Formation energy and lattice parameter a calculated for crystals of space group Pm-3m that contain tin

The formation energy and lattice parameter a shown here were obtained from PBE calculations in SIESTA for 7 crystals of space group Pm-3m that contain tin.

| crystal | formation energy (eV/atom) | a (Å) |
|---|---|---|
| Fe3SnC | 0.12 | 3.83 |
| Ni2CuSn | 0.03 | 6.03 |
| Sc3SnN | -1.28 | 4.47 |
| Sn3PbS4 | -0.52 | 5.92 |
| Sc3SnC | -0.85 | 4.54 |
| Sc3GeSn | -0.42 | 5.03 |
| SnPb3S4 | -0.59 | 6.01 |

Ni2CuSn came out with the largest lattice parameter a, 6.03 Å, and Fe3SnC with the smallest lattice parameter a, 3.83 Å. No clear relation between lattice parameter a and formation energy could be seen in this table. Although the lattice parameter a of Ni2CuSn (6.03 Å) was very close to that of SnPb3S4 (6.01 Å), the formation energy was clearly different: 0.03 eV/atom for Ni2CuSn and -0.59 eV/atom for SnPb3S4.